For this exercise we calculated the maximum atomic spin moment, density and lattice parameter a of 6 crystals of space group P3m1 that contain sulfur with PBE, using Quantum ESPRESSO 7.5, and collected the results in the table. Unlike the other values, the mean atomic mass needs no calculation beyond the formula.

| crystal | max. spin moment of an atom (μB) | density (g/cm³) | a (Å) | mean atomic mass (u) |
|---|---|---|---|---|
| MnZn4S5 | 4.1 | 3.859 | 3.864 | 47.68 |
| CdNiS2 | 0.9 | 4.668 | 3.877 | 58.81 |
| MnCd2NiS4 | 4.1 | 4.303 | 3.985 | 58.34 |
| Mg4MnS5 | 4.2 | 2.267 | 4.044 | 31.25 |
| MnCdS2 | 4.2 | 3.988 | 4.095 | 57.87 |
| MnCd4S5 | 4.2 | 4.361 | 4.161 | 66.49 |

The lattice parameter a ranges from 3.864 Å for MnZn4S5 to 4.161 Å for MnCd4S5. In most cases, the crystal with the larger lattice parameter a also has the larger maximum atomic spin moment. CdNiS2 and MnZn4S5 go against this. The lattice parameter a is larger for CdNiS2 (3.877 Å) than for MnZn4S5 (3.864 Å), whereas the maximum atomic spin moment of CdNiS2, 0.9 μB, is smaller than that of MnZn4S5, 4.1 μB.